# Table of outward shift of the neighbours, maximum shift of a host atom and maximum gap near the Fermi level for point defects in crystals that contain niobium

The outward shift of the neighbours, maximum shift of a host atom and maximum gap near the Fermi level given here for 12 point defects in crystals that contain niobium are results of PBEsol calculations carried out with the unnamed plane-wave code.

```
crystal      crystal structure                                      defect  mean outward shift of neighbours (Å)  max. shift of a host atom (Å)  max. gap near the Fermi level (eV)
Ba3MgTaNbO9               P3m1  Ba vacancy (site 2 of 3), cell of 29 atoms                                   0.0                           0.10                                 3.0
NaLiNb2O6                   R3   O vacancy (4-fold site), cell of 39 atoms                                   0.0                           0.15                                 2.8
NbAlO4                    Pnc2         Nb-on-Al antisite, cell of 48 atoms                                   0.1                           0.15                                 2.8
K3NbO8                   I-42m   O vacancy (3-fold site), cell of 23 atoms                                  -0.8                           0.76                                 2.7
LaYNb2O8                    C2   O vacancy (site 1 of 4), cell of 23 atoms                                   0.0                           0.18                                 2.6
Li2TaNbO6                   R3                Nb vacancy, cell of 39 atoms                                   0.3                           0.68                                 2.2
KLi4NbO5                   P-1   O vacancy (site 4 of 5), cell of 43 atoms                                   0.0                           0.32                                 2.1
ScNbPb2O6                 Amm2                Pb vacancy, cell of 29 atoms                                   0.2                           0.68                                 1.8
NbVO5                       Cm          Nb-on-V antisite, cell of 28 atoms                                   0.1                           0.17                                 1.7
KNbO3                     P4mm                 K vacancy, cell of 29 atoms                                   0.0                           0.04                                 1.7
NbGa2SbO8                   Cm   O vacancy (site 8 of 8), cell of 35 atoms                                  -0.1                           0.29                                 1.5
K2NbSbO6                  Pmm2                 K vacancy, cell of 39 atoms                                   0.0                           0.07                                 0.8
```

The maximum shift of a host atom and the maximum gap near the Fermi level do not appear to be related in any clear way here. Among the crystals listed, the maximum gap near the Fermi level is largest for the Ba vacancy in Ba3MgTaNbO9 at 3.0 eV and smallest for the K vacancy in K2NbSbO6 at 0.8 eV.